Calculated here with PET-OMAD-S in UPET 0.3.1: volume per atom and formation energy of 12 crystals that contain gallium, one row per crystal.

```
crystal         structure  volume per atom (Å³)  formation energy (eV/atom)
Ga2InBiSb2           P3m1                  31.6                     −0.0382
GaInSb2            Pmn2_1                  31.5                     −0.0836
LiAlGa           P6_3/mmc                  16.3                     −0.1776
GaIn4As4P           I-4m2                  26.5                     −0.2102
GaInAsP                Cm                  24.1                     −0.2363
Al3Ga5InSb3As6       P31m                  25.2                     −0.2439
Al3Ga3Sb2As4           Pc                  24.8                     −0.2570
AlGaIn2As4             Pm                  25.4                     −0.2723
Ga3AlAs4               Cm                  22.8                     −0.3347
Sc2AlGa3             R-3m                  17.1                     −0.5526
Zr3Ga2             P4/mbm                  19.4                     −0.5930
Y2AlGaN4             P3m1                  14.3                     −1.1558
```

- Ga2InBiSb2 has the highest formation energy of the set, −0.0382 eV/atom, while the lowest formation energy is that of Y2AlGaN4, −1.1558 eV/atom.
- Crystals with a higher formation energy tend to have a larger volume per atom as well, though not in every case.
- An exception is LiAlGa against AlGaIn2As4. Its formation energy is higher (−0.1776 eV/atom against −0.2723 eV/atom), yet its volume per atom is smaller (16.3 Å³ against 25.4 Å³).
- Mean formation energy: −0.1807 eV/atom for the 6 crystals that contain indium, −0.5118 eV/atom for all others.